### Calculated maximum gap near the Fermi level, change in volume per atom and distance to the site's neighbours of point defects in crystals that contain arsenic

We computed the maximum gap near the Fermi level, change in volume per atom and distance to the site's neighbours of 7 point defects in crystals that contain arsenic at the PBEsol level in VASP, and the table gathers the values.

```
crystal     crystal structure                                             defect  max. gap near the Fermi level (eV)  change in volume (%)  mean distance to neighbours (Å)
AlGaInAs3                Pmm2                                           12.5% Zn                               0.430                -0.322                           2.4402
AlGa2As2P               I-4m2                         Zn-doped, cell of 30 atoms                               1.198                -0.315                           2.4159
B3SbAs2                  P3m1                         Se-doped, cell of 24 atoms                               0.278                 0.485                           2.1745
Al3GaAs2P2                 Pm                         Sn-doped, cell of 32 atoms                               0.926                 1.459                           2.5810
AlInAs2                 P-4m2                         Sn-doped, cell of 32 atoms                               0.279                 1.585                           2.6724
Al3InAs4                P-43m                         Sn-doped, cell of 32 atoms                               0.742                 1.726                           2.6440
Al2AsP                     Cm  25% Te, −3.6% biaxial strain in the (11-20) plane                               0.283                 2.542                           2.6379
```

Crystals with a larger distance to the site's neighbours tend to have a larger change in volume per atom as well, though not necessarily without exceptions. One departure concerns AlGaInAs3 with 12.5% Zn and Se-doped B3SbAs2. With 2.4402 Å, AlGaInAs3 with 12.5% Zn has a larger distance to the site's neighbours than Se-doped B3SbAs2 with 2.1745 Å, but its change in volume per atom is smaller: -0.322 % compared with 0.485 %. Another case runs against the tendency as well. Although the distance to the site's neighbours of Sn-doped AlInAs2 (2.6724 Å) is larger than that of Al2AsP with 25% Te (2.6379 Å), the change in volume per atom of Sn-doped AlInAs2 is smaller than that of Al2AsP with 25% Te, with 1.585 % against 2.542 %.